**Films with (0001) faces: mean nearest-neighbour distance and surface energy**

The mean nearest-neighbour distance and surface energy in this table came from CHGNet 0.3.0 calculations run in the chgnet package, one for each of the 11 films with (0001) faces.

| crystal | crystal structure | film | mean nearest-neighbour distance (Å) | surface energy (J/m²) |
|---|---|---|---|---|
| Mg2Au3(0001) | P-3m1 | 16.8 Å | 2.747 | 0.110 |
| Sb(0001) | R-3m | 3.7 Å | 2.892 | 0.172 |
| Al(0001) | P6_3/mmc | 16.2 Å | 2.838 | 0.372 |
| NbGe2(0001) | P6_222 | 6.8 Å | 2.707 | 0.722 |
| In2O3(0001) | R-3c | 7.4 Å | 2.093 | 0.751 |
| Mn3Sn(0001) | P6_3/mmc | 8.6 Å | 2.676 | 1.135 |
| Co3Ir(0001) | P6_3/mmc | 8.2 Å | 2.472 | 1.387 |
| Fe3Mo(0001) | P6_3/mmc | 8.1 Å | 2.493 | 1.457 |
| Ir(0001) | hcp | 6.7 Å | 2.677 | 1.738 |
| SiO2(0001) | P3_221 | 11.0 Å | 1.601 | 2.150 |
| Si3N4(0001) | P6_3/m | 5.8 Å | 1.677 | 2.205 |

For mean nearest-neighbour distance, the range ran from 1.601 Å for SiO2(0001) up to 2.892 Å for Sb(0001). Crystals whose mean nearest-neighbour distance was larger usually had a surface energy that was lower, with some exceptions. Ir(0001) and In2O3(0001) were among the cases that broke the trend. With 2.677 Å, Ir(0001) had a mean nearest-neighbour distance that was larger than the 2.093 Å of In2O3(0001), and still its surface energy of 1.738 J/m² was higher than the 0.751 J/m² of In2O3(0001). The mean nearest-neighbour distance alone did not settle the surface energy. NbGe2(0001) at 2.707 Å and Ir(0001) at 2.677 Å were close in mean nearest-neighbour distance, yet their surface energies were 0.722 J/m² and 1.738 J/m².